The data set covers 9 crystals that contain antimony. Their density, mean nearest-neighbour distance and minimum direct gap are computed values, from PBEsol calculations run in GPAW 26.7.0. Mean atomic masses are included for reference and are derived from the formulae, not from the calculations. These calculations do not show whether all of these crystals can be made, and some of them exist only on paper.

| crystal | density (g/cm³) | mean nearest-neighbour distance (Å) | minimum direct gap (eV) | mean atomic mass (u) |
|---|---|---|---|---|
| Zr4Co4Sb3As (P-43m) | 8.163 | 2.57 | 1.33 | 86.74 |
| Na2BiSbO6 (R3) | 6.327 | 2.06 | 0.79 | 47.27 |
| TaNb2SbO10 (Pm) | 5.593 | 1.89 | 2.12 | 46.32 |
| AlGa3Sb2As2 (Pmm2) | 5.074 | 2.54 | 0.21 | 78.69 |
| TaSbO5 (Cmcm) | 4.992 | 1.89 | 0.98 | 54.67 |
| Na6BiSbO8 (P2) | 4.875 | 2.14 | 1.40 | 37.29 |
| BaMg2Sb2 (P-3m1) | 4.516 | 3.00 | 1.53 | 85.89 |
| Al8Sb6AsP (Amm2) | 4.035 | 2.54 | 0.68 | 65.77 |
| SbPS4 (I-4) | 3.393 | 2.17 | 0.85 | 46.83 |

Sorting the table by mean nearest-neighbour distance shows that the mean atomic mass is mostly higher where the mean nearest-neighbour distance is larger, though not in every case. One counter-example is Na6BiSbO8, whose mean nearest-neighbour distance of 2.14 Å is larger than the 1.89 Å of TaSbO5. Even so, its mean atomic mass is lower, at 37.29 u compared with 54.67 u. Zr4Co4Sb3As and Al8Sb6AsP have nearly the same mean nearest-neighbour distance (2.57 Å and 2.54 Å) but clearly different values of mean atomic mass (86.74 u and 65.77 u).